Below are 14 point defects in crystals that contain zinc. For each one, VASP 6.6.1 calculations at the PBE level give the distance to the site's neighbours and change in volume per atom shown.

```
crystal     crystal structure                                                                defect  mean distance to neighbours (Å)  change in volume (%)
ZnPt6Sn                P4/mmm                                            Ga-doped, cell of 32 atoms                            2.807                  0.09
HgZnTe2                 P-4m2                                                                25% In                            2.893                  4.82
MgZnCdS3                 P3m1                                            Hg-doped, cell of 36 atoms                            2.557                  0.17
ZnS                    P6_3mc                                                              4.17% Sb                            2.576                  1.74
MgZnSe2                P6_3mc  Na-doped, +1.2% biaxial strain in the (0001) plane, cell of 32 atoms                            2.761                  1.15
Zn2Cd2HgS5                R3m                                                                20% Bi                            2.781                  9.34
MgZnO2                   R-3m                                             F-doped, cell of 32 atoms                            2.281                  2.63
ZnTe                    I-4m2                      6.25% I, −1.2% biaxial strain in the (001) plane                            2.891                  1.54
ZnCdO2                    R3m                                                              14.3% Mg                            2.029                 -0.13
TiZnO3                    R-3                                            Bi-doped, cell of 40 atoms                            2.248                  3.30
ZnAl2O4                spinel                                            Pb-doped, cell of 28 atoms                            2.273                  6.65
Zn3CdO4                 P-4m2                                            In-doped, cell of 32 atoms                            2.123                  0.36
ZnCdTe2                  Pmm2                                                              16.7% Cl                            2.636                 -0.56
ZnSnO3                    R-3                                            Sb-doped, cell of 40 atoms                            2.053                  1.01
```

Of all entries, Zn2Cd2HgS5 with 20% Bi shows the largest change in volume per atom (9.34 %) and ZnCdTe2 with 16.7% Cl the smallest (-0.56 %). If you sort by change in volume per atom, the distances to the site's neighbours come out with no clear pattern.